Crystals that contain silicon: formation energy and volume per atom

We calculate the formation energy and volume per atom of 10 crystals that contain silicon with PBE in VASP and collect the values in the table below. The formula alone fixes the mean atomic mass, so it is not a calculated result.

| crystal | mean atomic mass (u) | formation energy (eV/atom) | volume per atom (Å³) |
|---|---|---|---|
| HoCr2Fe2Si2 (Pnnm) | 62.40 | -0.419 | 13.68 |
| Ni2Si3 (P-3m1) | 40.33 | -0.232 | 12.88 |
| Si4GeC5 (Cm) | 24.50 | -0.138 | 10.82 |
| CoNi2PtSi4 (P2_1/m) | 60.47 | -0.561 | 12.91 |
| TiSi3C4 (P3m1) | 22.52 | -0.182 | 11.15 |
| Ta3Si4Ge2C5 (Cm) | 61.46 | 0.183 | 13.78 |
| NdMn9Si4 (I4/mcm) | 53.64 | -0.374 | 12.87 |
| Si4Ge3Sn2Pb (Pm) | 77.48 | 0.189 | 26.46 |
| Ti2CoRuSi8 (P2/m) | 40.03 | -0.351 | 15.25 |
| PtW3Si5 (Imm2) | 98.56 | -0.154 | 14.20 |

Of all entries, Si4Ge3Sn2Pb reaches the highest formation energy (0.189 eV/atom), while CoNi2PtSi4 stays at the lowest (-0.561 eV/atom). Sorting by the formation energy leaves the volume per atom without any clear pattern. Averaged over the 3 crystals that contain germanium, the formation energy is 0.078 eV/atom. The remaining crystals average -0.325 eV/atom.